The following table holds lattice parameter b, lattice parameter a and effective hole mass of 7 crystals of space group Pm, as computed with rVV10 in VASP 6.6.1. The mean atomic mass follows from the formula of each crystal and is no output of the calculations.

```
crystal,b (Å),mean atomic mass (u),a (Å),hole mass (mₑ)
CrMo3O12,3.6620,33.24,3.977,1.781
WMo3O12,3.7458,41.48,3.902,1.748
MgGeSn2O4,3.9799,49.79,5.926,1.170
Ge4Te2SeS,4.0705,82.09,4.602,0.572
Ge4TeSe2S,3.9811,76.02,4.574,0.490
Ge2SnPbSe4,4.1488,98.38,4.524,0.355
Ge4Te3S,4.1829,88.17,4.419,0.171
```

The effective hole mass is largest for CrMo3O12 (1.781 mₑ) and smallest for Ge4Te3S (0.171 mₑ). The table shows the lattice parameter b mostly running against the effective hole mass: larger effective hole mass, smaller lattice parameter b. Not every pair follows the pattern. For Ge4Te2SeS and Ge4TeSe2S, the effective hole masses are 0.572 mₑ and 0.490 mₑ, so Ge4Te2SeS has the larger effective hole mass, yet the lattice parameters b are 4.0705 Å and 3.9811 Å, and the lattice parameter b of Ge4Te2SeS is the larger one.